### Crystals of space group C2/m: calculated minimum direct gaps

Using SIESTA with vdW-DF, we obtained the minimum direct gaps of 9 crystals of space group C2/m, listed below. We used structures previously relaxed at the PBEsol level. The mean atomic mass is set by the formula, not by the calculations.

```
crystal    minimum direct gap (eV)  mean atomic mass (u)
Pb5Te2Se3                      0.7                   153
AlInSe3                        0.2                    76
In2CuAuO4                      0.5                    69
TaNbO5                         1.8                    51
ScInN2                         1.3                    47
YScN2                          0.7                    40
ScGaN2                         1.3                    36
ScAlN2                         1.5                    25
MgSiO3                         5.1                    20
```

- MgSiO3 shows the largest minimum direct gap in the table, at 5.1 eV, while AlInSe3 shows the smallest, at 0.2 eV.
- As a general tendency, the mean atomic mass is lower in crystals whose minimum direct gap is larger.
- For TaNbO5 and ScGaN2 the pattern is reversed: TaNbO5 leads in minimum direct gap (1.8 eV against 1.3 eV), yet its mean atomic mass is higher (51 u against 36 u).
- On average, the minimum direct gap is 2.5 eV for the 3 crystals that contain oxygen and 0.9 eV for the others.